We calculated distance to the site's neighbours and change in volume per atom for 8 point defects in crystals that contain sulfur. The method was MACE-MPA-0+D3(BJ) and the program was MACE 0.3.16. The results are collected in the table below.

```
crystal   crystal structure                      defect  mean distance to neighbours (Å)  change in volume (%)
Sn3Se2S4              P-3m1   P-doped, cell of 36 atoms                           2.5500                -0.581
HfSnS4                 P3m1                     6.25% P                           2.5325                -0.575
In2SeS                P-6m2                    6.25% Cd                           2.6300                 0.072
InAgS2               Pna2_1  Br-doped, cell of 32 atoms                           2.8639                 1.621
ZrS2              CdI2 type  Br-doped, cell of 27 atoms                           2.8208                 2.045
CuBiSCl2               Cmcm  As-doped, cell of 30 atoms                           2.3142                 2.045
MoSeS                 P-3m1  Bi-doped, cell of 36 atoms                           2.6918                 3.004
ZnS                wurtzite                      25% Au                           2.4309                 3.368
```

Of all the crystals here, Br-doped InAgS2 has the largest distance to the site's neighbours, with 2.8639 Å. The smallest distance to the site's neighbours is found for As-doped CuBiSCl2, with 2.3142 Å. We find no clear trend connecting change in volume per atom and distance to the site's neighbours for these crystals.